Mean nearest-neighbour distance and band gap of crystals of space group P2

We calculated the mean nearest-neighbour distance and band gap of 16 crystals of space group P2 with PBE, running the calculations in CP2K 2026.2. The table gathers the results.

| crystal | mean nearest-neighbour distance (Å) | band gap (eV) |
|---|---|---|
| Ta2SiGe2PbC2 | 2.167 | 0.000 |
| ZrHfSiO6 | 1.773 | 4.759 |
| ZrSiPbO6 | 1.792 | 2.036 |
| HfSi2GeO8 | 1.837 | 3.236 |
| AlCuMo2O8 | 1.875 | 0.551 |
| HfSiGeTe6 | 2.609 | 0.000 |
| ZrTaSi2Ge2 | 2.655 | 0.000 |
| HfTi2SnO8 | 1.966 | 2.914 |
| Hf3WSi5Ge3 | 2.636 | 0.000 |
| TaNbAl2O8 | 1.911 | 3.251 |
| WSn3O8 | 1.998 | 0.676 |
| ZrTiSi2Ge2 | 2.630 | 0.000 |
| Ti2Al5Ni | 2.702 | 0.000 |
| ZrSiSnO6 | 1.778 | 3.492 |
| Sc2TaNbO8 | 1.955 | 3.604 |
| ZnCdW2O8 | 1.889 | 3.048 |

As a rough rule, crystals with a larger mean nearest-neighbour distance tend to have a smaller band gap. The trend breaks for Sc2TaNbO8 and ZrSiPbO6: Sc2TaNbO8 has a larger mean nearest-neighbour distance (1.955 Å, against 1.792 Å for ZrSiPbO6), but the band gap of Sc2TaNbO8 is larger, at 3.604 eV against 2.036 eV. We can also point to HfTi2SnO8 and AlCuMo2O8 as an exception. The values of mean nearest-neighbour distance are 1.966 Å and 1.875 Å, so HfTi2SnO8 has the larger mean nearest-neighbour distance. Its band gap, though, is larger than that of AlCuMo2O8, with 2.914 eV against 0.551 eV. Compare AlCuMo2O8 and TaNbAl2O8. Their mean nearest-neighbour distance is almost identical (1.875 Å and 1.911 Å), while their band gap differs clearly (0.551 eV and 3.251 eV). A mean band gap of 2.757 eV for the 10 crystals that contain oxygen stands against 0.000 eV for all the others.